**Density and mean nearest-neighbour distance of crystals of three elements**

This table gives density and mean nearest-neighbour distance for 18 crystals of three elements. They were computed in LAMMPS at the rigid-ion Morse level. The mean atomic mass is not a calculated result but follows from the formula.

| crystal | structure | density (g/cm³) | mean atomic mass (u) | mean nearest-neighbour distance (Å) |
|---|---|---|---|---|
| Li8TiO6 | R-3 | 2.6 | 13.29 | 1.97 |
| Li8GeO6 | P6_3cm | 2.6 | 14.94 | 1.88 |
| TiSiO4 | Imm2 | 1.9 | 23.32 | 1.65 |
| TiSiO4 | P321 | 2.1 | 23.32 | 1.68 |
| TiSiO4 | P4_122 | 1.9 | 23.32 | 1.66 |
| TiSiO4 | P-6m2 | 1.9 | 23.32 | 1.65 |
| ZrSi3O8 | P3m1 | 2.1 | 25.29 | 1.64 |
| MgCoO2 | Ama2 | 3.8 | 28.81 | 1.96 |
| MgZnO2 | Cmmm | 4.1 | 30.42 | 1.96 |
| ZrSiO4 | Pmmm | 4.7 | 30.55 | 1.91 |
| ZrTiO4 | I4_1/a | 5.1 | 33.85 | 1.87 |
| Zr3Ti2O10 | I4/mmm | 5.5 | 35.29 | 2.17 |
| Ca2Zn3O5 | R3m | 4.2 | 35.63 | 2.01 |
| CuCrO2 | R-3m | 5.5 | 36.88 | 1.89 |
| CoNiO2 | R-3m | 6.6 | 37.41 | 2.10 |
| MgZn7O8 | Cm | 5.4 | 38.12 | 1.96 |
| Sr4Ti3O10 | I4/mmm | 5.0 | 38.47 | 2.12 |
| Sr2SnO4 | I4/mmm | 5.7 | 51.14 | 2.16 |

At 2.17 Å, the mean nearest-neighbour distance of Zr3Ti2O10 is the largest in the table. The smallest is that of ZrSi3O8, at 1.64 Å. Where the density is higher, the mean nearest-neighbour distance is mostly larger too. ZrTiO4 and Li8TiO6 go against this tendency. The density of ZrTiO4 is higher (5.1 g/cm³ against 2.6 g/cm³), yet its mean nearest-neighbour distance is smaller: 1.87 Å against 1.97 Å.